## Results for crystals that contain magnesium: mean nearest-neighbour distance, formation energy and band gap

We calculated the mean nearest-neighbour distance, formation energy and band gap of 10 crystals that contain magnesium with PBE in GPAW 26.7.0 and give the results in the table.

```
crystal	structure	mean nearest-neighbour distance (Å)	formation energy (eV/atom)	band gap (eV)
Mg3In3Si2	Pm	2.77	0.075	0.000
Mg2Bi	P6/mmm	3.11	0.043	0.000
Li2MgSiGe2	R3m	2.57	-0.134	0.000
MgZn2N2	P-3m1	2.10	-0.149	0.190
Na4Mg2CS2	P4/mmm	2.61	-0.168	0.000
MgIrP2	R3m	2.32	-0.192	0.000
BaMg2Bi2	P-3m1	3.10	-0.635	0.498
Li2Mg3As2Se	P4/mmm	2.68	-0.707	0.000
Mg3HgF8	C2/m	2.04	-2.966	3.454
Mg3CdF8	C2/m	2.04	-3.161	5.156
```

The band gap and the formation energy tend to run against each other. A larger band gap usually comes with a lower formation energy. One case against the tendency: MgZn2N2 has a band gap of 0.190 eV and Li2Mg3As2Se one of 0.000 eV, but the formation energy of MgZn2N2 (-0.149 eV/atom) is higher than that of Li2Mg3As2Se (-0.707 eV/atom). The formation energy ranges from -3.161 eV/atom for Mg3CdF8 up to 0.075 eV/atom for Mg3In3Si2.

Whether every crystal listed here can actually be made is not something these calculations tell us. Some are known only on paper.